### Calculated density and volume per atom of crystals of space group Pbcn

I have now computed density and volume per atom for 11 crystals of space group Pbcn with PBE, running VASP 6.6.1, and the results are collected in the following table.

| crystal | density (g/cm³) | volume per atom (Å³) |
|---|---|---|
| Hf2O | 13.41 | 15.4 |
| SnO2 | 6.75 | 12.4 |
| PbO2 | 9.21 | 14.4 |
| BP | 2.52 | 13.8 |
| Ru2C | 10.28 | 11.5 |
| Y2F | 4.88 | 22.3 |
| Mo2C | 9.02 | 12.5 |
| C3F4 | 1.82 | 14.6 |
| TiO2 | 4.22 | 10.5 |
| SiO2 | 4.22 | 7.9 |
| Al2O3 | 3.95 | 8.6 |

I looked for a trend between density and volume per atom but found none that is clear in these data. The density follows from two quantities, the mean atomic mass and the volume per atom. Dividing the first (in u) by the second (in Å³) and multiplying by 1.6605 gives g/cm³. I find the largest volume per atom for Y2F, at 22.3 Å³, and the smallest volume per atom for SiO2, at 7.9 Å³.